Calculations with PBE+D3 in CP2K gave band gap and lattice parameter a for 11 crystals of space group Pm-3m that contain oxygen, as tabulated below.

| crystal | band gap (eV) | a (Å) |
|---|---|---|
| BaCa3O | 0.00 | 5.3086 |
| Sr3SnO | 0.00 | 5.1524 |
| Sr3GeO | 0.00 | 5.0717 |
| BaCd3O4 | 0.00 | 5.0400 |
| Ca3MgO4 | 3.20 | 4.7135 |
| MgCd3O4 | 0.00 | 4.6831 |
| CaMg3O4 | 3.24 | 4.4433 |
| Mg3CdO4 | 0.95 | 4.4414 |
| Mg3ZnO4 | 2.06 | 4.2697 |
| Li3BrO | 4.64 | 3.9294 |
| Li3ClO | 5.09 | 3.8338 |

In most pairs of crystals, the one with the larger lattice parameter a has the smaller band gap. The tendency does not hold for Ca3MgO4 and Mg3CdO4. With lattice parameter a values of 4.7135 Å and 4.4414 Å, the band gap of Ca3MgO4 is larger: 3.20 eV against 0.95 eV. Another exception: CaMg3O4 has a larger lattice parameter a than Mg3ZnO4 (4.4433 Å versus 4.2697 Å), while its band gap is larger (3.24 eV versus 2.06 eV). Calculations with PBE+D3 usually give band gaps below the measured ones.